# Computed elastic constant C12 and Young's modulus for crystals of space group I-4 that contain arsenic

The elastic constant C12 and Young's modulus of 7 crystals of space group I-4 that contain arsenic were computed with PBEsol in the unnamed code. The table collects the results.

```json
[
  {"crystal": "MgBePb2As4", "C12 (GPa)": 43, "Young's modulus (GPa)": 60.52},
  {"crystal": "Hg2GeSnAs4", "C12 (GPa)": 47, "Young's modulus (GPa)": 68.00},
  {"crystal": "Cd2SiGeAs4", "C12 (GPa)": 49, "Young's modulus (GPa)": 79.04},
  {"crystal": "Zn2GeSnAs4", "C12 (GPa)": 48, "Young's modulus (GPa)": 89.61},
  {"crystal": "ZnCdSi2As4", "C12 (GPa)": 52, "Young's modulus (GPa)": 96.05},
  {"crystal": "Zn2SiGeAs4", "C12 (GPa)": 52, "Young's modulus (GPa)": 105.83},
  {"crystal": "BeCdSi2As4", "C12 (GPa)": 52, "Young's modulus (GPa)": 107.27}
]
```

The elastic constant C12 tends to be higher in crystals whose Young's modulus is higher. Compare Zn2GeSnAs4 and Cd2SiGeAs4. The Young's modulus is 89.61 GPa for Zn2GeSnAs4 and 79.04 GPa for Cd2SiGeAs4. The elastic constant C12 of Zn2GeSnAs4, 48 GPa, is nevertheless lower than that of Cd2SiGeAs4, 49 GPa. The 4 crystals that contain silicon have a mean elastic constant C12 of 51 GPa. The others have a mean of 46 GPa.